Point defects in crystals that contain tin: defect formation energy and maximum shift of a host atom

Below are the defect formation energy and maximum shift of a host atom of 9 point defects in crystals that contain tin, each calculated with MACE-MPA-0+D3(BJ) using MACE 0.3.16.

```
crystal     crystal structure                                                     defect  defect formation energy (eV)  max. shift of a host atom (Å)
Sn3Se5S                  P31m                           H interstitial, cell of 28 atoms                         -0.01                            0.2
ZrSn3Se5S3                 Pm                          Se interstitial, cell of 25 atoms                          1.04                            1.1
HfSnSeS3                 P3m1                  S vacancy (site 1 of 3), cell of 23 atoms                          1.87                            0.6
PtSnS4                   P3m1                         S-on-Pt antisite, cell of 24 atoms                          2.12                            0.1
SnS2                   P6_3mc           Sn-on-S antisite (site 1 of 2), cell of 24 atoms                          3.38                            0.7
ZrSnS4                   P3m1                               Sn vacancy, cell of 23 atoms                          4.19                            1.2
SiGe2SnO8                Cmm2  O vacancy (next to 1 Ge, 1 Si and 1 Sn), cell of 23 atoms                          4.47                            0.4
Cd2SnO4                spinel                               Cd vacancy, cell of 27 atoms                          4.74                            0.2
SiGeSn2O8                 I-4                 Sn vacancy (8-fold site), cell of 23 atoms                         11.23                            0.2
```

For defect formation energy, the range runs from -0.01 eV for the H interstitial in Sn3Se5S up to 11.23 eV for the Sn vacancy in SiGeSn2O8. Sorting by maximum shift of a host atom does not bring the defect formation energy into any recognisable order. Mean defect formation energy: 2.10 eV for the 6 crystals that contain sulfur, 6.81 eV for all others. Neutral defects only. The energies assume atoms are exchanged with the pure elements.